For this exercise we calculated the elastic constant C33 and maximum zone-centre phonon frequency without LO shift of 11 crystals that contain yttrium with PET-OMat-S, using UPET, and collected the results in the table. Unlike the other values, the mean atomic mass needs no calculation beyond the formula.

| crystal | C33 (GPa) | max. phonon at Γ, no LO shift (cm⁻¹) | mean atomic mass (u) |
|---|---|---|---|
| GdYPt2Sn2 (R3m) | 104 | 149.6 | 145.6 |
| Y2MgS4 (P-6m2) | 117 | 426.3 | 47.2 |
| YAl7N8 (P4/mmm) | 386 | 861.9 | 24.4 |
| YGaN2 (R-3m) | 317 | 557.8 | 46.7 |
| Y2CdPdSn4 (P4/mmm) | 96 | 186.8 | 108.9 |
| Y2FeRuSi2 (P-4m2) | 118 | 384.5 | 65.1 |
| YAlP2 (P3m1) | 106 | 393.6 | 44.5 |
| YMnC (P4/nmm) | 122 | 527.2 | 52.0 |
| Y2Ni2SiTe (R3m) | 128 | 270.8 | 75.1 |
| YZnFeO4 (R3m) | 200 | 626.7 | 39.2 |
| LiY3Cd2Pd2 (R-3m) | 49 | 349.4 | 88.9 |

In most cases, the crystal with the higher maximum zone-centre phonon frequency without LO shift also has the higher elastic constant C33. A counterexample is found in Y2MgS4 and Y2Ni2SiTe: 426.3 cm⁻¹ against 270.8 cm⁻¹ in maximum zone-centre phonon frequency without LO shift, so Y2MgS4 has the higher maximum zone-centre phonon frequency without LO shift, but 117 GPa against 128 GPa in elastic constant C33, so its elastic constant C33 is lower. The elastic constant C33 is highest for YAl7N8, at 386 GPa, and lowest for LiY3Cd2Pd2, at 49 GPa.